# Calculated Fermi velocity, volume per atom and formation energy of crystals of space group R-3m

Using r2SCAN+D3(BJ) in VASP 6.6.1, Fermi velocity, volume per atom and formation energy were calculated for 10 crystals of space group R-3m, and the table gives the results. The mean atomic mass is not a result of the calculations but follows directly from the formula.

| crystal | mean atomic mass (u) | mean Fermi velocity (×10⁵ m/s) | volume per atom (Å³) | formation energy (eV/atom) |
|---|---|---|---|---|
| Ba2C | 95.56 | 1.60 | 35.775 | 0.444 |
| Sr2N | 63.08 | 5.06 | 29.232 | −0.752 |
| Ca2N | 31.39 | 5.09 | 23.558 | −0.951 |
| PtTe | 161.34 | 8.42 | 22.789 | −0.378 |
| TiSe2 | 68.60 | 3.54 | 22.474 | −1.297 |
| NbS2 | 52.34 | 4.44 | 19.696 | −1.235 |
| TaS2 | 81.69 | 5.32 | 19.552 | −1.241 |
| AlAu | 111.98 | 11.06 | 16.422 | −0.283 |
| TlAgO2 | 86.06 | 2.12 | 16.126 | −0.592 |
| CuO2 | 31.85 | 2.26 | 9.675 | −0.122 |

At the top of the range, AlAu reaches a Fermi velocity of 11.06 ×10⁵ m/s. At the bottom stands Ba2C with 1.60 ×10⁵ m/s. Comparing the mean atomic mass with the Fermi velocity row by row gives no clear pattern.